# Mean nearest-neighbour distance and work function of films with (100) faces that contain germanium

For 14 films with (100) faces that contain germanium I have computed the mean nearest-neighbour distance and work function with PBE, using Quantum ESPRESSO. The results are collected in the table below.

```
crystal          crystal structure                    film  mean nearest-neighbour distance (Å)  work function (eV)
RhGe(100)                        –  9 Å, Ge at the surface                                 2.47                4.61
LaCu2Ge2(100)               I4/mmm                   8.5 Å                                 2.58                3.91
Nb2GeSe(100)                  Imm2                   6.9 Å                                 2.57                4.35
MnAlGe(100)                 P4/nmm                   5.8 Å                                 2.52                4.55
Pt2SiGe(100)                Pmn2_1                   5.5 Å                                 2.43                4.75
NiIrGe2(100)                Pmn2_1                   5.4 Å                                 2.41                4.64
Ge3SnPb2(100)                I-4m2                   6.7 Å                                 2.77                4.57
VWMoSi2Ge(100)                   –   8 Å, V at the surface                                 2.60                3.99
Si5Ge3C2(100)                I-4m2                   7.1 Å                                 2.10                4.56
NiPdGe(100)                 P4/nmm                   3.6 Å                                 2.45                4.72
NiGe(100)                     Pnma                   8.1 Å                                 2.38                4.60
TiTaSi3Ge(100)                  C2                   4.3 Å                                 2.54                4.33
HfWMoSi2Ge(100)                  –  8 Å, Hf at the surface                                 2.65                3.18
Y2AlGe2Sn(100)                C2/m                  20.8 Å                                 2.86                2.99
```

There is a tendency, though not a strict one, for the work function to decrease as the mean nearest-neighbour distance increases. Consider Ge3SnPb2(100) and TiTaSi3Ge(100). The mean nearest-neighbour distance is 2.77 Å for Ge3SnPb2(100) and 2.54 Å for TiTaSi3Ge(100), so Ge3SnPb2(100) has the larger mean nearest-neighbour distance. Its work function, however, is larger: 4.57 eV, as against 4.33 eV. Likewise, NiPdGe(100) has a larger mean nearest-neighbour distance than Si5Ge3C2(100), at 2.45 Å against 2.10 Å, while its work function of 4.72 eV is nonetheless larger than the value of 4.56 eV for Si5Ge3C2(100). I have separated the 3 crystals that contain nickel from the rest. Their mean work function is 4.65 eV, against 4.16 eV for the others.